## Maximum zone-centre phonon frequency without LO shift, Young's modulus, Debye temperature and Poisson's ratio of crystals that contain silicon

For 6 crystals that contain silicon, the maximum zone-centre phonon frequency without LO shift, Young's modulus, Debye temperature and Poisson's ratio were calculated with SevenNet-l3i5 in SevenNet 0.13.0 and are given in the table.

```
crystal                max. phonon at Γ, no LO shift (cm⁻¹)  Young's modulus (GPa)  elastic Debye temperature (K)  Poisson's ratio
ZrSi4C5 (I-4)                                        763.59                    230                            710            0.295
LiSiBSe4 (I-4)                                       584.98                     44                            251            0.257
W5SiB2 (I4/mcm)                                      550.84                    275                            364            0.362
PtSi4 (Ccce)                                         349.34                     82                            287            0.384
Cu2HgSiTe4 (Pmn2_1)                                  322.96                     45                            180            0.330
HfRuSi (half-Heusler)                                253.27                     58                            190            0.414
```

Maximum zone-centre phonon frequency without LO shift ranges from 253.27 cm⁻¹ for HfRuSi to 763.59 cm⁻¹ for ZrSi4C5. Crystals with a higher maximum zone-centre phonon frequency without LO shift mostly have a higher Debye temperature as well. An exception: LiSiBSe4, with maximum zone-centre phonon frequency without LO shift 584.98 cm⁻¹, has a Debye temperature of 251 K, while W5SiB2, with maximum zone-centre phonon frequency without LO shift 550.84 cm⁻¹, has 364 K. So LiSiBSe4 has the higher maximum zone-centre phonon frequency without LO shift, but its Debye temperature is lower.